Crystals of space group P2_1/m compared by formation energies

The table below gives the formation energies of 11 crystals of space group P2_1/m, calculated with PBEsol in the unnamed plane-wave code. Unlike the other columns, the mean atomic mass needs no calculation, since the formula alone fixes it.

| crystal | formation energy (eV/atom) | mean atomic mass (u) |
|---|---|---|
| InBiS2 | −0.4461 | 97 |
| Ni2SiGe | −0.4763 | 55 |
| Pd2SiGe | −0.5668 | 78 |
| Pt2SiGe | −0.6238 | 123 |
| Ta4CN | −0.8127 | 125 |
| HfVS4 | −1.1396 | 60 |
| ZnPbO2 | −1.1514 | 76 |
| GeSnO4 | −1.6268 | 43 |
| MgGeO2 | −1.7874 | 32 |
| MgSnO2 | −1.8502 | 44 |
| VWO4 | −2.1183 | 50 |

The highest formation energy in the table belongs to InBiS2, at −0.4461 eV/atom, and the lowest to VWO4, at −2.1183 eV/atom. On the whole, mean atomic mass and formation energy move in the same direction here. Crystals with a higher mean atomic mass mostly show a higher formation energy.

The tendency does not hold everywhere. Take Ta4CN and Ni2SiGe: Ta4CN has the higher mean atomic mass, 125 u against 55 u, but its formation energy of −0.8127 eV/atom is lower than the −0.4763 eV/atom of Ni2SiGe. Here is a clean trend down a group: Ni2SiGe −0.4763 eV/atom, Pd2SiGe −0.5668 eV/atom, Pt2SiGe −0.6238 eV/atom. The formation energy falls with each step.